### Effective electron mass and band gap for a set of crystals of three elements

This table holds calculated effective electron mass and band gap for 11 crystals of three elements. The method is r2SCAN+D3(BJ), the program VASP 6.6.1.

| crystal | electron mass (mₑ) | band gap (eV) |
|---|---|---|
| SiSbTe3 (R-3) | 0.1 | 0.74 |
| Ga4TeSe3 (P3m1) | 0.1 | 1.01 |
| Bi4Te3O3 (R3m) | 0.2 | 0.64 |
| SrSnO3 (I4/mcm) | 0.3 | 2.58 |
| La2GeBr2 (R-3m) | 0.4 | 0.64 |
| ZnSn2O3 (Cmm2) | 0.5 | 0.78 |
| CsK3H4 (Pm-3m) | 0.5 | 2.94 |
| Si2GeO6 (C222) | 0.5 | 5.40 |
| W3Se2S4 (Cm) | 0.6 | 1.12 |
| RbLaO2 (R-3m) | 0.7 | 3.86 |
| LiHO (P4/nmm) | 0.7 | 5.08 |

Averaged over the 3 crystals that contain tellurium, the band gap is 0.80 eV, against 2.80 eV for the others. As a rule, where the band gap is larger, the effective electron mass is larger too. One exception is Ga4TeSe3. Its band gap is larger than that of La2GeBr2, 1.01 eV against 0.64 eV, but its effective electron mass is smaller, 0.1 mₑ against 0.4 mₑ.